Table of density of states near the Fermi level and defect formation energy for point defects in crystals that contain tin

Data: density of states near the Fermi level and defect formation energy of 11 point defects in crystals that contain tin, each value calculated in the unnamed code with rVV10.

```
crystal,crystal structure,defect,DOS within 0.4 eV of the Fermi level (states/eV per atom),defect formation energy (eV)
ZrTaSn2Se8,P2/m,"Zr interstitial, cell of 37 atoms",0.335,-2.905
VPtSnS6,Cm,"V interstitial, cell of 28 atoms",0.381,-1.726
MoSnSe2S2,P3m1,"Se-on-Sn antisite (next to 6 Se), cell of 36 atoms",0.241,0.077
TiPt2SnSe8,P3m1,"Sn-on-Pt antisite (site 1 of 2), cell of 36 atoms",0.293,0.080
WSnTeSeS2,P3m1,"Se vacancy, cell of 23 atoms",0.289,0.126
SnPbTeSe2,R3m,"Pb-on-Sn antisite, cell of 35 atoms",0.519,0.229
Ta2Sn3Se10,C2/m,"Se-on-Sn antisite (site 2 of 2), cell of 30 atoms",0.306,1.407
TaSn4S10,P-3m1,"S vacancy (site 3 of 5), cell of 44 atoms",0.274,2.070
Nb2Sn2SeS7,P3m1,"S vacancy (site 6 of 7), cell of 35 atoms",0.363,2.286
VSnTe4,P2/m,"C interstitial, cell of 25 atoms",0.687,2.808
GeSn5C4,R3m,"Sn vacancy (site 5 of 5), cell of 29 atoms",0.263,4.367
```

Between the density of states near the Fermi level and the defect formation energy there is no clear relation in this data. All defects are taken as neutral. Their energies are given for exchange of atoms with the pure elements.